In this example we look at 16 crystals of space group P-6m2. For each of them the table gives the elastic constant C33, Debye temperature, elastic constant C12 and mean nearest-neighbour distance, all calculated with SevenNet-l3i5 using SevenNet.

| crystal | C33 (GPa) | elastic Debye temperature (K) | C12 (GPa) | mean nearest-neighbour distance (Å) |
|---|---|---|---|---|
| WMo2C3 | 856.81 | 592.2 | 295 | 2.20 |
| FeCo2Ni | 808.56 | 523.5 | 365 | 2.45 |
| TaMoC2 | 643.83 | 548.2 | 191 | 2.23 |
| FeNiIr2 | 557.09 | 346.3 | 284 | 2.54 |
| MnFeNi2 | 511.91 | 469.7 | 103 | 2.44 |
| TiCo6Mo | 349.36 | 382.2 | 192 | 2.49 |
| Ni2Pd | 343.08 | 357.8 | 164 | 2.53 |
| TiNbCo6 | 331.12 | 368.1 | 184 | 2.50 |
| CoCu7 | 296.20 | 357.0 | 170 | 2.54 |
| Ga2CO | 226.86 | 472.2 | 151 | 2.05 |
| Ti2S2O | 222.46 | 447.1 | 110 | 2.24 |
| Sc2GaInO6 | 219.02 | 504.6 | 157 | 2.05 |
| Eu2Sc2As2C | 136.02 | 227.1 | 62 | 2.62 |
| Ba2Sc2As2C | 123.27 | 219.4 | 50 | 2.73 |
| Y4SbAsS3 | 101.84 | 227.4 | 62 | 2.81 |
| Sr2NiCuSb2 | 64.00 | 223.9 | 59 | 2.85 |

As a rule of thumb for this table, a larger mean nearest-neighbour distance mostly comes with a lower Debye temperature, even if not every pair of crystals follows it. The comparison of TaMoC2 with Ga2CO goes against the trend. Although TaMoC2 has the larger mean nearest-neighbour distance of the two, 2.23 Å rather than 2.05 Å, its Debye temperature is higher: 548.2 K against 472.2 K. Likewise, FeCo2Ni and Ti2S2O do not follow the pattern. With 2.45 Å, FeCo2Ni has the larger mean nearest-neighbour distance, compared with 2.24 Å for Ti2S2O, and yet the Debye temperature of FeCo2Ni, which is 523.5 K, is higher than that of Ti2S2O, which is 447.1 K.